The table lists the gap between filled and empty levels and maximum atomic spin moment of 9 nitrogen-doped crystals. All values were calculated with PBE in SIESTA. Structures: relaxed first with r2SCAN, a separate method.

| crystal | crystal structure | defect | gap between filled and empty levels (eV) | max. spin moment of an atom (μB) |
|---|---|---|---|---|
| Zn2CdO3 | P6_3mc | N-doped, cell of 36 atoms | 0.000 | 0.6 |
| MnIn2O4 | spinel | N-doped, cell of 28 atoms | 0.025 | 4.5 |
| ZnAlInSe4 | I-4 | N-doped, cell of 35 atoms | 0.132 | 0.7 |
| Zr2HfTiO8 | I-42m | N-doped, cell of 24 atoms | 0.378 | 0.5 |
| NaLiNb2O6 | R3 | N-doped, cell of 40 atoms | 0.406 | 0.8 |
| In2O3 | Pbcn | N-doped, cell of 40 atoms | 0.594 | 0.7 |
| TiO2 | P4_2/mnm | N-doped, cell of 24 atoms | 0.647 | 0.6 |
| Ga2O3 | C2/m | N-doped, cell of 30 atoms | 1.326 | 0.7 |
| ScAlIn2O6 | P-6m2 | N-doped, cell of 30 atoms | 1.458 | 0.7 |

The gap between filled and empty levels ranges from 0.000 eV for N-doped Zn2CdO3 to 1.458 eV for N-doped ScAlIn2O6. In this table the maximum atomic spin moment and the gap between filled and empty levels show no clear relation.